# Crystals of space group Amm2: volume per atom, density and formation energy

Volume per atom, density and formation energy of 20 crystals of space group Amm2, from PET-MAD-S 1.6 calculations in UPET. Mean atomic mass follows from the formula, not from the calculations.

| crystal | volume per atom (Å³) | mean atomic mass (u) | density (g/cm³) | formation energy (eV/atom) |
|---|---|---|---|---|
| Si5C | 16.63 | 25.4 | 2.537 | 0.301 |
| CaLaAuSi3 | 21.96 | 76.7 | 5.799 | −0.721 |
| Al3SiB5 | 9.65 | 18.1 | 3.118 | 0.160 |
| ZrTi3Si8 | 14.80 | 38.3 | 4.296 | −0.562 |
| In4Ag3 | 21.59 | 111.8 | 8.602 | −0.003 |
| Sc2Al3InN6 | 10.11 | 30.8 | 5.058 | −1.316 |
| SrLaAuSi3 | 22.98 | 84.6 | 6.114 | −0.730 |
| Ga3AlAs4 | 22.85 | 67.0 | 4.868 | −0.486 |
| RuMo | 14.68 | 98.5 | 11.140 | 0.178 |
| AlGa3Sb4 | 29.08 | 90.4 | 5.163 | −0.241 |
| Sc3Al2GaN6 | 11.83 | 28.5 | 4.007 | −1.560 |
| BaLaAuSi3 | 24.12 | 92.9 | 6.396 | −0.696 |
| TiNbAl4 | 15.79 | 41.5 | 4.358 | −0.445 |
| TiTaAl2 | 16.30 | 70.7 | 7.200 | −0.369 |
| Ti4Ta2WMoSi8 | 14.77 | 66.1 | 7.433 | −0.330 |
| Y2AlIn3N6 | 12.74 | 52.8 | 6.876 | −0.759 |
| Ca4Bi2PN | 26.58 | 77.9 | 4.867 | −0.899 |
| AlGaIn2SbAs3 | 27.04 | 84.1 | 5.164 | −0.364 |
| AlB3SbP3 | 15.17 | 34.3 | 3.751 | 0.073 |
| NaLiMg2F6 | 10.35 | 19.3 | 3.089 | −3.509 |

Of all entries, AlGa3Sb4 has the largest volume per atom and Al3SiB5 the smallest volume per atom, with 29.08 Å³ and 9.65 Å³. Mostly, a crystal with a higher mean atomic mass also has a larger volume per atom.

An exception is RuMo: its mean atomic mass is higher than that of Ga3AlAs4 (98.5 u against 67.0 u), yet its volume per atom is smaller (14.68 Å³ against 22.85 Å³). With one element replaced down its group (CaLaAuSi3 21.96 Å³, SrLaAuSi3 22.98 Å³, BaLaAuSi3 24.12 Å³), volume per atom goes up at each step.